Calculated density, lattice parameter a and band gap of crystals of space group P6_3/mmc that contain tellurium

Here are the density, lattice parameter a and band gap I calculated for 7 crystals of space group P6_3/mmc that contain tellurium, using r2SCAN as implemented in the unnamed code.

```
crystal  density (g/cm³)  a (Å)  band gap (eV)
RbBiTe2             5.82   4.59            1.3
RbAuTe2             6.66   4.25            0.0
RbYTe2              4.74   4.51            1.7
Na2Te               3.46   5.20            1.7
NaLiTe2             4.12   4.83            0.4
Cs2Te               4.45   6.40            2.3
GaInTe3             5.84   4.56            0.0
```

The density tends to move opposite to the lattice parameter a, in the sense that crystals whose lattice parameter a is larger mostly have a lower density. RbBiTe2 and RbYTe2 go against the trend. With a lattice parameter a of 4.59 Å, RbBiTe2 lies above RbYTe2 at 4.51 Å, while its density is higher, at 5.82 g/cm³ against 4.74 g/cm³. The mean lattice parameter a is 4.45 Å for the 3 crystals that contain rubidium and 5.25 Å for all the others.